Computed values of density of states near the Fermi level and work function for films with (010) faces

The table below lists the density of states near the Fermi level and work function of 10 films with (010) faces, all calculated with PBEsol in SIESTA. Before these calculations, the structures had been relaxed with another method, LDA.

| crystal | crystal structure | film | DOS within 0.2 eV of the Fermi level (states/eV per atom) | work function (eV) |
|---|---|---|---|---|
| TaVF(010) | Cm | 4.6 Å | 0.5 | 3.35 |
| InSb(010) | Pmmn | 14.6 Å | 0.5 | 4.30 |
| CaHfPt2(010) | Amm2 | 10.1 Å | 0.6 | 2.96 |
| PdPTe(010) | Cm | 7.3 Å | 0.3 | 4.64 |
| LiMg2Sn(010) | Cm | 10.0 Å | 0.3 | 2.93 |
| Ni2SiGe(010) | Pmc2_1 | 5.6 Å | 0.6 | 4.23 |
| TiMo(010) | Cmmm | 13.8 Å | 1.1 | 4.35 |
| ScCoSi(010) | Pnma | 3.9 Å | 0.9 | 3.22 |
| ZrTiSi4(010) | Pmmn | 3.6 Å | 0.4 | 4.04 |
| NiMo2B2(010) | Immm | 9.0 Å | 0.5 | 5.07 |

The work function ranges from 2.93 eV for LiMg2Sn(010) up to 5.07 eV for NiMo2B2(010). If you compare the work function with the density of states near the Fermi level crystal by crystal, no clear trend appears.